# Minimum direct gap and formation energy of crystals that contain boron, calculated values

The following table gives the minimum direct gap and formation energy for 8 crystals that contain boron. These values come from PBE calculations carried out in VASP. The mean atomic mass is not a calculated result but follows directly from the chemical formula.

```
crystal    structure  mean atomic mass (u)  minimum direct gap (eV)  formation energy (eV/atom)
ScBBi2O6          R3                  57.0                      3.5                     -2.0337
GaInBP3           Cm                  48.0                      0.3                     -0.0752
TaBO4       I4_1/amd                  42.6                      3.5                     -2.6940
AlInB2N4         R3m                  27.4                      0.8                     -0.3314
AlGa2B3N6       P3m1                  23.6                      2.7                     -0.5880
AlAgB4C4        P2/m                  22.6                      0.4                      0.0486
B5P3N2          Imm2                  17.5                      0.7                     -0.3503
B2PN            P3m1                  16.7                      0.9                     -0.2473
```

A higher formation energy is, in most cases, accompanied by a smaller minimum direct gap. The trend does not hold for B2PN and B5P3N2. Although the formation energy of B2PN is higher (-0.2473 eV/atom compared with -0.3503 eV/atom), its minimum direct gap is larger, at 0.9 eV against 0.7 eV.